**Crystals of two elements: minimum direct gaps**

Calculations with r2SCAN+D4 in VASP give the minimum direct gaps shown here. The set holds 9 crystals of two elements. Before these calculations, the crystal structures had been relaxed with another method, r2SCAN+D3(BJ). One column is different. The mean atomic mass comes from the formula, not from the calculations.

```
crystal  structure  minimum direct gap (eV)  mean atomic mass (u)
In2Se3       P-3m1                     0.84                 93.31
SiBr4       P2_1/c                     4.75                 69.54
SbBr3          R-3                     2.90                 90.37
SiP2          Pbam                     1.35                 30.01
InSe         P-6m2                     0.82                 96.90
Sb2O3        Fd-3m                     3.64                 58.30
GaSe         P-6m2                     1.44                 74.35
Sb2Se3        Pnma                     1.12                 96.09
In2Te5      Cmc2_1                     1.17                123.95
```

Look at minimum direct gap and mean atomic mass side by side. A larger minimum direct gap usually comes with a lower mean atomic mass. Take SiBr4 and SiP2. SiBr4 has the larger minimum direct gap, 4.75 eV against 1.35 eV. But its mean atomic mass is higher, 69.54 u against 30.01 u.